Net spin moments per atom across crystals of space group Cm

Below you'll find net spin moments per atom for 8 crystals of space group Cm. These are calculated values. I used VASP 6.6.1 with optB88-vdW. Before these runs, the structures were relaxed with a different method, PBEsol. The mean atomic mass isn't a calculated result. It follows from the formula.

<table>
<tr><th>crystal</th><th>mean atomic mass (u)</th><th>net moment per atom (μB)</th></tr>
<tr><td>Fe4CoNiPt2</td><td>91.40</td><td>1.671</td></tr>
<tr><td>Cs4Cr2S5</td><td>72.36</td><td>0.545</td></tr>
<tr><td>Cs4V2S5</td><td>72.17</td><td>0.364</td></tr>
<tr><td>MgCoHg2O4</td><td>68.55</td><td>0.000</td></tr>
<tr><td>VW2MoO10</td><td>48.18</td><td>0.115</td></tr>
<tr><td>MgCoSn2O4</td><td>48.08</td><td>0.000</td></tr>
<tr><td>MgCd2CoO4</td><td>46.51</td><td>0.000</td></tr>
<tr><td>MgCoCu2O4</td><td>34.29</td><td>0.000</td></tr>
</table>

Crystals with a higher mean atomic mass mostly have a larger net spin moment per atom as well. It's a tendency, not a rule. VW2MoO10 and MgCoHg2O4 are a counterexample. With 68.55 u against 48.18 u, MgCoHg2O4 has the higher mean atomic mass. But its net spin moment per atom is smaller: 0.000 μB, against 0.115 μB for VW2MoO10.